Listed below are 6 crystals of space group P4/nmm that contain tin with their bulk modulus, minimum optical phonon frequency, density of states near the Fermi level and mean nearest-neighbour distance. These are calculated values, obtained with PBEsol in VASP.

| crystal | bulk modulus (GPa) | min. optical phonon at Γ (cm⁻¹) | DOS within 0.2 eV of the Fermi level (states/eV per atom) | mean nearest-neighbour distance (Å) |
|---|---|---|---|---|
| YTiSn | 83.5 | 84.7 | 1.101 | 2.941 |
| InAuSn | 72.5 | 43.7 | 0.389 | 2.856 |
| ScHfSn | 89.6 | 86.4 | 0.689 | 2.970 |
| NaSiSn | 32.9 | 58.3 | 0.300 | 2.850 |
| ZrCuSn2 | 105.1 | 55.4 | 0.486 | 2.786 |
| SiSnSe | 50.5 | 27.4 | 0.286 | 2.725 |

The mean nearest-neighbour distance ranges from 2.725 Å for SiSnSe to 2.970 Å for ScHfSn. The minimum optical phonon frequency and the mean nearest-neighbour distance tend to rise together: crystals with a higher minimum optical phonon frequency mostly show a larger mean nearest-neighbour distance. For NaSiSn and InAuSn the tendency is reversed. The minimum optical phonon frequency is 58.3 cm⁻¹ for NaSiSn and 43.7 cm⁻¹ for InAuSn, while the mean nearest-neighbour distance is 2.850 Å and 2.856 Å, so that the mean nearest-neighbour distance of NaSiSn is smaller despite its higher minimum optical phonon frequency.